Calculated volumes per atom of crystals that contain zinc

We calculated the volumes per atom of 11 crystals that contain zinc with PET-OMAD-S+D3(BJ), using UPET, and collected the results in the table below. The mean atomic mass is not a calculated result. It follows directly from the formula.

| crystal | mean atomic mass (u) | volume per atom (Å³) |
|---|---|---|
| ZnSiN2 (R3m) | 30.4 | 10.258 |
| ZnIn2Se4 (Aem2) | 87.3 | 25.112 |
| Zn4PbSe5 (R3m) | 86.4 | 23.963 |
| Zn2TeSe (P-4m2) | 84.3 | 24.267 |
| MgZn5Se6 (Pmm2) | 68.8 | 22.234 |
| Zn2Hg3Te4Se (R3m) | 132.2 | 29.622 |
| Zn3P2 (P4_2/nmc) | 51.6 | 17.261 |
| Mg3ZnCd4Te8 (I-4m2) | 100.5 | 31.811 |
| ZnCdO2 (R3m) | 52.4 | 13.534 |
| Zn2In2S5 (P6_3mc) | 57.9 | 20.913 |
| ZnCd2Te3 (Imm2) | 112.2 | 30.830 |

Looking at the volume per atom, Mg3ZnCd4Te8 comes out on top with 31.811 Å³, and ZnSiN2 comes last with 10.258 Å³. Broadly speaking, the crystals whose mean atomic mass is higher are also the ones whose volume per atom is larger. The trend does not hold for Zn2Hg3Te4Se and Mg3ZnCd4Te8. The mean atomic mass is 132.2 u for Zn2Hg3Te4Se and 100.5 u for Mg3ZnCd4Te8, while the volume per atom is 29.622 Å³ for Zn2Hg3Te4Se, which is smaller than the 31.811 Å³ of Mg3ZnCd4Te8. If we take only the 4 crystals that contain tellurium, the mean volume per atom is 29.133 Å³. For the rest it is 19.039 Å³.